### Shear modulus, volume per atom and minimum optical phonon frequency for a set of crystals that contain beryllium

This table gives calculated values of the shear modulus, volume per atom and minimum optical phonon frequency for 15 crystals that contain beryllium. All values come from MACE-MPA-0 calculations run in MACE.

```
crystal            shear modulus (GPa)  volume per atom (Å³)  min. optical phonon at Γ (cm⁻¹)
MgBe3Te2S2 (R3m)                  27.6                21.114                               54
Zn4BeSe5 (I-4)                    29.6                22.373                               75
Be3PbO4 (P-62c)                   61.9                10.726                               33
Be3CdTe3Se (Pmm2)                 31.7                24.470                               55
BeSO4 (I-4)                       32.0                12.374                              169
BeCd4Se5 (I-4)                    16.9                26.948                               48
Mg4BeSe5 (I-4)                    22.7                24.973                               88
BeCo2O3 (Imm2)                    38.8                10.349                              102
BeCu3O4 (Cm)                      35.0                10.179                               60
ZnBeCdSe3 (P3m1)                  22.2                23.538                               36
BeCd2O3 (Imm2)                    39.5                12.820                               69
BeAl2Ni3 (Cmmm)                   77.3                11.084                              120
BeHg2Te3 (P3m1)                   15.2                32.006                               21
BaBe2P2 (I4/mmm)                  37.3                18.535                              108
Be4TeS7 (F-43m)                   22.7                20.168                              -67
```

In most cases, the crystals whose volume per atom is larger are those whose shear modulus is lower. One exception is Be3CdTe3Se, whose volume per atom of 24.470 Å³ is larger than the 20.168 Å³ of Be4TeS7, whilst its shear modulus, 31.7 GPa, is higher than 22.7 GPa. BeCd2O3 is another exception. Its volume per atom of 12.820 Å³ is larger than the value of 10.179 Å³ for BeCu3O4, yet its shear modulus, 39.5 GPa, is higher than that of BeCu3O4 (35.0 GPa). Of all crystals in the table, BeAl2Ni3 has the highest shear modulus (77.3 GPa), and BeHg2Te3 has the lowest shear modulus (15.2 GPa).

Frequencies listed with a minus sign are imaginary frequencies. When one appears, the structure is not stable in the form given here. Calculations of this kind do not tell us whether all of these crystals can be made. Some of them exist only on paper.